For this report, the volume per atom, minimum direct gap and formation energy of 12 crystals of space group I-42d were calculated with r2SCAN+D3(BJ) using the unnamed code, and the results are collected in the following table.

```json
[
  {"crystal": "Lu2GeTe", "volume per atom (Å³)": 34.965, "minimum direct gap (eV)": 0.65, "formation energy (eV/atom)": -0.6941},
  {"crystal": "MgHgTe2", "volume per atom (Å³)": 33.964, "minimum direct gap (eV)": 1.30, "formation energy (eV/atom)": -0.5908},
  {"crystal": "In2GeTe", "volume per atom (Å³)": 32.252, "minimum direct gap (eV)": 0.25, "formation energy (eV/atom)": -0.2258},
  {"crystal": "Sc2GeTe", "volume per atom (Å³)": 31.529, "minimum direct gap (eV)": 0.70, "formation energy (eV/atom)": -0.6630},
  {"crystal": "MgGeP2", "volume per atom (Å³)": 21.730, "minimum direct gap (eV)": 1.69, "formation energy (eV/atom)": -0.3970},
  {"crystal": "Hf2InPt2Sb", "volume per atom (Å³)": 21.065, "minimum direct gap (eV)": 1.03, "formation energy (eV/atom)": -1.0296},
  {"crystal": "Hf2AlPt2Sb", "volume per atom (Å³)": 20.248, "minimum direct gap (eV)": 1.17, "formation energy (eV/atom)": -1.0995},
  {"crystal": "GaAlP2", "volume per atom (Å³)": 20.156, "minimum direct gap (eV)": 1.89, "formation energy (eV/atom)": -0.6225},
  {"crystal": "ZnGeP2", "volume per atom (Å³)": 19.598, "minimum direct gap (eV)": 1.59, "formation energy (eV/atom)": -0.2825},
  {"crystal": "BeSnP2", "volume per atom (Å³)": 19.562, "minimum direct gap (eV)": 1.35, "formation energy (eV/atom)": -0.2949},
  {"crystal": "AuBS2", "volume per atom (Å³)": 15.779, "minimum direct gap (eV)": 2.07, "formation energy (eV/atom)": -0.2017},
  {"crystal": "CuBS2", "volume per atom (Å³)": 13.852, "minimum direct gap (eV)": 1.93, "formation energy (eV/atom)": -0.5166}
]
```

Crystals with a larger minimum direct gap tend to have a smaller volume per atom, although this is a general tendency and not a strict rule. One exception can be seen when comparing MgHgTe2 with Sc2GeTe. Although MgHgTe2 has the larger minimum direct gap (1.30 eV against 0.70 eV), its volume per atom of 33.964 Å³ is larger than that of Sc2GeTe, which is 31.529 Å³.